# Results for point defects in crystals that contain oxygen: maximum atomic spin moment and gap between filled and empty levels

The following table gives 8 point defects in crystals that contain oxygen together with their maximum atomic spin moment and gap between filled and empty levels, as obtained from DD-r2SCANH calculations run in the unnamed plane-wave code. The structures themselves come from an earlier relaxation with HSE06, not from the method used for the properties.

```
crystal    crystal structure                      defect  max. spin moment of an atom (μB)  gap between filled and empty levels (eV)
Ga2O3                   C2/m  Cu-doped, cell of 30 atoms                               1.1                                       3.2
LaVO4                 P2_1/c  Sn-doped, cell of 24 atoms                               0.8                                       3.8
NbGaO4                  C2/m                    16.7% Zn                               0.8                                       3.1
MgVO3                   Cmcm   N-doped, cell of 40 atoms                               0.8                                       4.9
La2MgHfO6             P2_1/c   N-doped, cell of 40 atoms                               0.7                                       3.5
Y2Si2O7                 C2/m   B-doped, cell of 33 atoms                               0.7                                       4.7
Al2O3                   Pbcn  Ge-doped, cell of 40 atoms                               0.3                                       3.3
Li2O            antifluorite  Cd-doped, cell of 48 atoms                               0.1                                       2.8
```

We looked for a connection between maximum atomic spin moment and gap between filled and empty levels in these data but found none that is clear. The maximum atomic spin moment ranges from 0.1 μB for Cd-doped Li2O up to 1.1 μB for Cu-doped Ga2O3.